Below are calculated electron affinity, ionisation energy and band gap for 10 single layers. The values come from r2SCAN calculations run in GPAW. Before these calculations, all structures were relaxed with r2SCAN+rVV10.

| crystal | electron affinity (eV) | ionisation energy (eV) | band gap (eV) |
|---|---|---|---|
| PtTeSe | 4.91 | 5.6 | 0.655 |
| MoTe2 | 3.88 | 5.0 | 1.160 |
| Ag2WSe4 | 3.98 | 5.3 | 1.307 |
| Ge4TeSe3 | 3.29 | 4.6 | 1.333 |
| SnPS3 | 4.04 | 5.9 | 1.899 |
| WS2 | 3.97 | 5.9 | 1.967 |
| SiC | 2.27 | 5.2 | 2.900 |
| CdI2 | 3.72 | 6.6 | 2.916 |
| HfSnO3 | 1.89 | 5.8 | 3.940 |
| BN | 0.80 | 6.0 | 5.242 |

- Band gap and electron affinity mostly move in opposite directions in this set.
- SnPS3 and MoTe2 do not follow this: SnPS3 has the larger band gap (1.899 eV against 1.160 eV), but its electron affinity is larger (4.04 eV against 3.88 eV).
- The 3 crystals that contain tellurium have a mean band gap of 1.049 eV. For the others, the mean is 2.882 eV.